**Sheets that contain iodine: electron affinity and minimum direct gap**

Below are 12 sheets that contain iodine. For each one, the table shows the electron affinity and minimum direct gap that come out of our r2SCAN+D3(BJ) calculations in GPAW 26.7.0.

| crystal | form | electron affinity (eV) | minimum direct gap (eV) |
|---|---|---|---|
| HgI2 | 5 layers | 4.6 | 1.672 |
| ZrIN | 2 layers | 4.4 | 1.738 |
| CuI | parallel, I over I | 2.6 | 2.319 |
| SbAsI6 | single layer | 3.9 | 2.349 |
| BiIO | single layer | 4.6 | 2.355 |
| MgZnI4 | 2 layers | 4.1 | 2.732 |
| CdI2 | 3 layers | 3.9 | 2.921 |
| YSbI6 | single layer | 3.5 | 3.016 |
| ZnI2 | 2 layers | 3.1 | 3.141 |
| Mg4I5Br3 | 2 layers | 2.4 | 4.395 |
| MgI2 | 3 layers | 2.4 | 4.696 |
| CaI2 | single layer | 2.7 | 4.940 |

The table shows a clear tendency. Crystals whose minimum direct gap is larger mostly have an electron affinity that is smaller. Not every pair follows it. CdI2 has a minimum direct gap of 2.921 eV and CuI one of 2.319 eV, but the electron affinity of CdI2 is 3.9 eV, which is larger than the 2.6 eV of CuI. If we split the table, the 3 crystals that contain magnesium average 3.0 eV in electron affinity, while the rest average 3.7 eV. For CuI we find a minimum direct gap of 2.319 eV and an electron affinity of 2.6 eV. For BiIO the minimum direct gap is about the same, 2.355 eV, but the electron affinity is clearly different, 4.6 eV.